Calculated effective electron mass, band gap and formation energy for crystals of space group Pmm2

I ran LAK calculations in VASP 6.6.1 for 11 crystals of space group Pmm2, and the table collects the resulting effective electron mass, band gap and formation energy.

| crystal | electron mass (mₑ) | band gap (eV) | formation energy (eV/atom) |
|---|---|---|---|
| In3BAs2P2 | 0.1 | 0.468 | −0.1719 |
| CaHf2PbO6 | 0.9 | 3.907 | −3.2978 |
| BaHf2PbO6 | 0.9 | 4.123 | −3.3558 |
| BaSn2PbO6 | 0.3 | 1.863 | −2.1383 |
| Ba2ScTaO6 | 0.8 | 2.084 | −3.5043 |
| Ca3SbAs | 0.8 | 1.153 | −1.0014 |
| ScTaPb2O6 | 0.4 | 3.124 | −2.6969 |
| MgZn3Se4 | 0.2 | 2.437 | −1.0334 |
| MgZn3O4 | 0.3 | 1.868 | −2.0791 |
| Al4SbAs3 | 0.3 | 1.486 | −0.4722 |
| MgZn3Te4 | 0.1 | 1.987 | −0.6929 |

The formation energies range from −3.5043 eV/atom for Ba2ScTaO6 up to −0.1719 eV/atom for In3BAs2P2. Crystals with a higher formation energy mostly turn out to have a smaller effective electron mass. The tendency does not hold for Ca3SbAs compared with BaSn2PbO6. Although the formation energy of Ca3SbAs is higher (−1.0014 eV/atom against −2.1383 eV/atom), its effective electron mass, 0.8 mₑ, is larger than the 0.3 mₑ of BaSn2PbO6. On average, the formation energy is −2.8454 eV/atom for the 6 crystals that contain oxygen and −0.6744 eV/atom for the rest.